### The band gap and effective hole mass of crystals of two elements, as calculated

For 10 crystals of two elements, I calculated the band gap and effective hole mass with r2SCAN in GPAW, and the results are in the table below. The crystal structures were relaxed with PBEsol before these calculations. As for the mean atomic mass, that is taken from the formula rather than calculated.

| crystal | band gap (eV) | mean atomic mass (u) | hole mass (mₑ) |
|---|---|---|---|
| PbBr2 (rutile) | 2.861 | 122 | 0.953 |
| CaI2 (Pnnm) | 3.898 | 98 | 0.708 |
| PtN2 (Pa-3) | 1.714 | 74 | 0.271 |
| CdS (wurtzite) | 1.650 | 72 | 0.403 |
| Al2Se3 (Cc) | 2.524 | 58 | 1.084 |
| Li3Bi (Fm-3m) | 0.781 | 57 | 0.239 |
| Si5Ge3 (Amm2) | 0.569 | 45 | 0.179 |
| SrF2 (fluorite) | 7.662 | 42 | 2.245 |
| CaCl2 (Pnnm) | 6.049 | 37 | 3.144 |
| GeF2 (P2_12_12_1) | 4.369 | 37 | 1.653 |

- The largest effective hole mass belongs to CaCl2 (3.144 mₑ), while Si5Ge3 has the smallest (0.179 mₑ).
- On the whole, the effective hole mass rises with the band gap in this table.
- Compare CaI2 with Al2Se3. The band gap of CaI2 is larger (3.898 eV against 2.524 eV), and still its effective hole mass of 0.708 mₑ is smaller than that of Al2Se3, which is 1.084 mₑ.